Calculated Young's modulus, longitudinal speed of sound and Poisson's ratio for crystals of space group Amm2

Below are 10 crystals of space group Amm2. We calculated their Young's modulus, longitudinal speed of sound and Poisson's ratio with PET-OMat-S, using UPET.

\begin{tabular}{lrrr}
\hline
crystal & Young's modulus (GPa) & longitudinal speed of sound (km/s) & Poisson's ratio \\
\hline
AlB3P4 & 215.05 & 9.4 & 0.21 \\
TaNb4N5 & 524.87 & 8.1 & 0.23 \\
MnCoB2 & 331.58 & 7.7 & 0.28 \\
Ta2Nb3CN4 & 497.89 & 7.4 & 0.24 \\
ZrHf2Cr3N6 & 287.87 & 6.4 & 0.28 \\
TaNb5As6 & 235.67 & 5.8 & 0.26 \\
Zr4Ta2NiGe2 & 175.60 & 5.0 & 0.29 \\
TaMnFe & 212.13 & 5.0 & 0.33 \\
Ni2CuSn & 138.59 & 4.8 & 0.34 \\
AlIn3BiAs3 & 55.71 & 3.7 & 0.29 \\
\hline
\end{tabular}

AlB3P4 has the lowest Poisson's ratio of all entries. Ni2CuSn has the highest Poisson's ratio. As a rule, a higher Poisson's ratio comes with a lower longitudinal speed of sound. There may be exceptions.

Take MnCoB2 and TaNb5As6. The Poisson's ratio of MnCoB2 is higher (0.28 vs. 0.26), but its longitudinal speed of sound is higher (7.7 km/s vs. 5.8 km/s). This goes against the trend. Group the crystals by whether they contain niobium. The 3 that do have a mean Poisson's ratio of 0.24. Those that do not have a mean of 0.29.

Some of these crystals are known only on paper. These calculations do not tell us which ones can be made.